**Effective electron mass, density and band gap of crystals that contain potassium**

The effective electron mass, density and band gap shown for these 12 crystals that contain potassium are calculated values, obtained with WC in SIESTA.

| crystal | electron mass (mₑ) | density (g/cm³) | band gap (eV) |
|---|---|---|---|
| Cs2KGaCl6 (F-43m) | 0.51 | 2.972 | 3.677 |
| KYHf2S6 (Amm2) | 0.44 | 4.664 | 0.520 |
| KNaNb2O6 (R3) | 0.56 | 4.511 | 1.891 |
| KSbF6 (P4_2/mcm) | 1.14 | 3.240 | 4.452 |
| K4CdP2 (R-3m) | 0.26 | 2.223 | 0.916 |
| KCu3O2 (R-3m) | 1.37 | 4.465 | 1.250 |
| KLaZr2O6 (Amm2) | 0.60 | 5.399 | 3.007 |
| K5AuI2O2 (Pbam) | 0.68 | 4.128 | 2.092 |
| K3I2Br (P-3m1) | 0.35 | 3.069 | 3.969 |
| KNaGa2O4 (P1) | 0.30 | 4.799 | 2.884 |
| KNbO3 (P4mm) | 0.38 | 4.653 | 1.419 |
| KNaO (half-Heusler) | 0.36 | 2.387 | 1.842 |

No clear link between effective electron mass and density emerges from these rows.